We calculated the bulk modulus, maximum zone-centre phonon frequency without LO shift and volume per atom of 13 crystals of space group Pm-3m with PBEsol, using VASP, and collected the results in the table below.

```
crystal,bulk modulus (GPa),"max. phonon at Γ, no LO shift (cm⁻¹)",volume per atom (Å³)
Hf3TiC4,254.35,607.08,11.708
Sc3AlO,110.51,508.37,16.370
Sc4O,84.65,344.20,18.110
Mg3PbB,54.34,534.68,19.862
Sr3PN,53.66,280.66,25.226
Li3BrO,53.21,483.52,12.210
Sr3BiN,47.54,228.00,27.793
Ca3SnS,42.60,373.57,28.809
Mg3GaAs,38.67,414.84,24.626
Ca3SbCl3,35.29,261.97,29.173
Ba3SrTe4,32.92,111.52,40.556
Na3AgO,30.98,342.96,19.441
K3BrO,21.85,246.32,27.714
```

Across the table, the maximum zone-centre phonon frequency without LO shift mostly decreased where the volume per atom increased. Against this tendency, the volume per atom of Ca3SnS (28.809 Å³) exceeded that of Sr3PN (25.226 Å³), while the maximum zone-centre phonon frequency without LO shift of Ca3SnS, at 373.57 cm⁻¹, was higher than that of Sr3PN, at 280.66 cm⁻¹. A further exception was found for Mg3PbB and Sc4O: Mg3PbB had the larger volume per atom (19.862 Å³ against 18.110 Å³), yet its maximum zone-centre phonon frequency without LO shift of 534.68 cm⁻¹ was higher than the 344.20 cm⁻¹ of Sc4O. Among these crystals, the volume per atom was largest for Ba3SrTe4, with 40.556 Å³, and smallest for Hf3TiC4, with 11.708 Å³. For the 3 crystals that contain strontium, the mean volume per atom came to 31.192 Å³. For the remaining crystals it came to 20.802 Å³.